We report the volume per atom, density of states near the Fermi level and band gap of 10 crystals that contain rubidium. All values were obtained from r2SCAN calculations performed with GPAW.

| crystal | volume per atom (Å³) | DOS within 0.2 eV of the Fermi level (states/eV per atom) | band gap (eV) |
|---|---|---|---|
| RbHgBr3 (cubic perovskite) | 34.80 | 0.14 | 0.00 |
| Rb2WCl6 (Fm-3m) | 27.21 | 1.28 | 0.00 |
| Rb2TeBrF6 (Fm-3m) | 24.19 | 0.40 | 0.00 |
| RbO (rock salt) | 22.83 | 3.73 | 0.00 |
| RbAu5 (P6/mmm) | 22.33 | 0.22 | 0.00 |
| RbWAs2F (P4/mmm) | 21.45 | 0.55 | 0.00 |
| RbCo2As2 (I4/mmm) | 20.27 | 0.42 | 0.00 |
| RbWP2F (P4/mmm) | 20.01 | 0.52 | 0.00 |
| RbWN2F (P4/mmm) | 13.60 | 0.31 | 0.00 |
| RbRu2BiO6 (P4/mmm) | 12.20 | 0.40 | 0.00 |

The largest volume per atom in the table, 34.80 Å³, belongs to RbHgBr3, and the smallest, 12.20 Å³, to RbRu2BiO6. A comparison of the volume per atom with the density of states near the Fermi level yields no discernible pattern across this set. Along RbWN2F 13.60 Å³, RbWP2F 20.01 Å³, RbWAs2F 21.45 Å³, the volume per atom grows with each step down the group.